# Computed minimum direct gap and volume per atom of crystals that contain tellurium

All values in this table were calculated with PBE, using the unnamed plane-wave code. It covers the minimum direct gap and volume per atom of 6 crystals that contain tellurium.

```
crystal	structure	minimum direct gap (eV)	volume per atom (Å³)
Pb6Te2SeS3	P2/m	0.274	30.4
GeSnTe2	R-3m	0.293	29.9
Ge2SnTe3	C2/m	0.346	29.0
ZnCdTeSe	R3m	0.606	29.6
MoTe3O12	P4/m	0.681	13.4
ScTlTeSe	R3m	0.873	29.3
```

- A larger volume per atom mostly went together with a smaller minimum direct gap.
- ZnCdTeSe and Ge2SnTe3 went against this trend. ZnCdTeSe had the larger volume per atom of the two (29.6 Å³ against 29.0 Å³), yet its minimum direct gap was larger: 0.606 eV against 0.346 eV.
- Of all entries, ScTlTeSe had the largest minimum direct gap (0.873 eV) and Pb6Te2SeS3 the smallest (0.274 eV).
- Similar volume per atom did not mean similar minimum direct gap here: ZnCdTeSe and ScTlTeSe had 29.6 Å³ and 29.3 Å³, but 0.606 eV and 0.873 eV.

These calculations did not establish whether every crystal listed could be made. Some of them existed only on paper.